The table lists the elastic constant C33, volume per atom and elastic constant C11 of 7 crystals that contain nitrogen, as calculated with PBEsol in the unnamed code. Values of the mean atomic mass derive from the formula rather than from the calculations.

| crystal | C33 (GPa) | volume per atom (Å³) | mean atomic mass (u) | C11 (GPa) |
|---|---|---|---|---|
| In3AsN2 (I-4m2) | 109.3 | 19.057 | 74.6 | 134.6 |
| Sc2HfN3 (P-3m1) | 457.7 | 11.210 | 51.7 | 476.0 |
| WMoN2 (P-6m2) | 731.5 | 9.999 | 77.0 | 661.5 |
| Al3AsN2 (I-4m2) | 136.7 | 13.681 | 30.6 | 213.8 |
| Ga3AsN2 (I-4m2) | 159.0 | 14.534 | 52.0 | 202.7 |
| Ga2In5N7 (R3m) | 283.5 | 14.310 | 58.0 | 236.3 |
| ZrMo3CN3 (P3m1) | 750.6 | 10.430 | 54.1 | 584.2 |

Crystals with a larger volume per atom tend to have a lower elastic constant C11. An exception is Ga2In5N7: its volume per atom is larger than that of Al3AsN2 (14.310 Å³ against 13.681 Å³), yet its elastic constant C11 is higher (236.3 GPa against 213.8 GPa). Along Al3AsN2 213.8 GPa, Ga3AsN2 202.7 GPa, In3AsN2 134.6 GPa, where only one element changes down a group, the elastic constant C11 decreases at every step. The mean elastic constant C11 is 183.7 GPa for the 3 crystals that contain arsenic and 489.5 GPa for all others in the table.